I've put the substitution energy and distance to the site's neighbours of 7 point defects in crystals that contain selenium into the table below. The figures come from PET-OMAD-S calculations run in UPET.

| crystal | crystal structure | defect | substitution energy (eV) | mean distance to neighbours (Å) |
|---|---|---|---|---|
| PdTeSe | P3m1 | P-doped, cell of 27 atoms | 0.510 | 2.438 |
| CdHgTeSe | R3m | Al-doped, cell of 28 atoms | -0.443 | 2.578 |
| Zn3Ga2Se6 | R3 | In-doped, cell of 33 atoms | 0.656 | 2.599 |
| Ga3AgAs2Se2 | P-4m2 | Ca-doped, cell of 32 atoms | -2.746 | 2.777 |
| SnPbSeS | R3m | Sb-doped, cell of 28 atoms | 0.941 | 2.852 |
| Cd6Se5S | Cm | Br-doped, cell of 36 atoms | -0.027 | 2.866 |
| HfTiSe4 | – | La-doped, sheet, cell of 36 atoms | 0.540 | 2.903 |

As far as this table goes, knowing the distance to the site's neighbours of a crystal tells you little about its substitution energy. The substitution energy is highest for Sb-doped SnPbSeS, at 0.941 eV, and lowest for Ca-doped Ga3AgAs2Se2, at -2.746 eV.

For clarity, the defects are neutral and their energies assume atoms are exchanged with the pure elements.